# Calculated ionisation energy and minimum direct gap of films with (10-10) faces

For 7 films with (10-10) faces we tabulate the ionisation energy and minimum direct gap. These are computed results, obtained with HSE06@PBE using GPAW. Structural relaxation was carried out earlier with r2SCAN and not repeated for these calculations.

```
crystal         crystal structure              film  ionisation energy (eV)  minimum direct gap (eV)
SiSn(10-10)              wurtzite   3.7 Å, H-capped                    5.23                      2.1
MgS(10-10)               wurtzite             3.5 Å                    7.12                      4.8
AlAs(10-10)              wurtzite            10.5 Å                    5.74                      2.4
SiGe(10-10)                P6_3mc  10.2 Å, H-capped                    4.74                      1.4
ZnSe(10-10)              wurtzite            13.8 Å                    6.33                      2.6
CsCdBr3(10-10)           P6_3/mmc             6.6 Å                    6.51                      4.3
NaLaTe2(10-10)               R-3m             5.3 Å                    4.92                      1.7
```

If we rank the table by ionisation energy, we recover precisely the ranking by minimum direct gap.